The calculations used PET-OMat-S as implemented in UPET 0.3.1. They were carried out for 15 crystals of the NiAs type. The table gives the resulting longitudinal speed of sound, shear modulus and lattice parameter c.

| crystal | longitudinal speed of sound (km/s) | shear modulus (GPa) | c (Å) |
|---|---|---|---|
| SiC | 10.50 | 137.49 | 4.76 |
| PtBi | 3.22 | 30.38 | 5.60 |
| SiGe | 4.14 | 14.36 | 5.61 |
| IrPb | 3.36 | 39.61 | 5.67 |
| RhPb | 3.56 | 36.11 | 5.79 |
| NbP | 6.98 | 103.36 | 6.76 |
| ScTe | 4.40 | 31.53 | 6.81 |
| MoAs | 5.85 | 96.39 | 6.83 |
| ZrS | 6.91 | 105.46 | 7.24 |
| YSb | 4.28 | 34.83 | 7.49 |
| ZrSe | 5.78 | 85.77 | 7.58 |
| InBi | 2.45 | 6.07 | 7.58 |
| ZrTe | 4.86 | 60.82 | 7.98 |
| CoRh | 5.05 | 101.85 | 8.36 |
| CoCu | 5.39 | 67.98 | 8.43 |

SiC has the highest longitudinal speed of sound of the table, 10.50 km/s. InBi has the lowest, 2.45 km/s. Crystals with a higher longitudinal speed of sound mostly have a higher shear modulus as well.

ScTe and IrPb go against this tendency. ScTe has the higher longitudinal speed of sound, 4.40 km/s against 3.36 km/s. Yet its shear modulus is lower, 31.53 GPa against 39.61 GPa. In the series ZrS 6.91 km/s, ZrSe 5.78 km/s, ZrTe 4.86 km/s, one element moves down its group. The longitudinal speed of sound falls at each step.